This record gives calculated Fermi velocity and maximum atomic spin moment for 13 crystals of space group R3m. The calculations were run in SIESTA 5.4.2 with PBEsol.

| crystal | mean Fermi velocity (×10⁵ m/s) | max. spin moment of an atom (μB) |
|---|---|---|
| TiCrSiN | 2.162 | 0.316 |
| HfVSiC | 2.984 | 0.377 |
| Ni2NF | 1.821 | 0.470 |
| KTiPCl | 1.019 | 0.833 |
| Co2CuAg | 4.826 | 1.663 |
| Co2NF | 2.085 | 1.880 |
| Fe2AsI | 2.211 | 2.269 |
| Fe2AsCl | 1.324 | 2.776 |
| Fe2AsBr | 1.409 | 2.824 |
| Fe2NF | 1.753 | 2.960 |
| CrAgTe2 | 3.023 | 3.103 |
| MnFeNiPt | 3.147 | 3.223 |
| Mn2TeSe | 1.859 | 4.550 |

Of all entries, Co2CuAg had the highest Fermi velocity (4.826 ×10⁵ m/s) and KTiPCl the lowest (1.019 ×10⁵ m/s). Across these crystals, the maximum atomic spin moment gave no useful indication of the Fermi velocity. For Fe2AsCl 1.324 ×10⁵ m/s, Fe2AsBr 1.409 ×10⁵ m/s, Fe2AsI 2.211 ×10⁵ m/s, with one element moving down its group, each step gave a higher Fermi velocity.